The table lists band gaps for 17 crystals that contain arsenic, calculated with HSE06@PBE in GPAW. All structures were relaxed with PBEsol before these calculations. The atomic mass column needs no calculation. Each value derives from the formula.

```
crystal     structure  mean atomic mass (u)  band gap (eV)
Ca2AsCl          R-3m                    48           2.13
NbAsO5         P4/nmm                    35           5.38
CaMg2As2        P-3m1                    48           1.94
LaAsO4         I4_1/a                    46           6.20
CaMgAsBr         Pmm2                    55           1.74
AlGa5As6           Cm                    69           1.34
K4Ag2BiAs        Amm2                    82           1.62
B3Sb2As          Imm2                    58           1.24
BaCa2As2        P-3m1                    73           2.04
LaAs3O8            Cm                    41           3.68
AlIn5As3P3       P3m1                    77           1.04
SiAs2O7        P6_3/m                    29           5.12
LiAsO3            R-3                    26           5.48
Li6SbAs          R-3m                    30           1.44
AlIn3As2P2       Fmm2                    73           1.33
Al6AsP5          P3m1                    33           1.98
Ga5Sb2AsP2         Cm                    73           1.09
```

Of all entries, AlIn5As3P3 shows the smallest band gap, 1.04 eV, and LaAsO4 the largest band gap, 6.20 eV. As a rule, where the band gap is larger, the mean atomic mass is lower. Not every pair follows the rule. The band gap of Ca2AsCl is larger than that of Li6SbAs, 2.13 eV against 1.44 eV, yet its mean atomic mass, 48 u, is higher than that of Li6SbAs, 30 u. Of the crystals listed, 5 contain oxygen. Their mean band gap is 5.17 eV, that of the others 1.58 eV.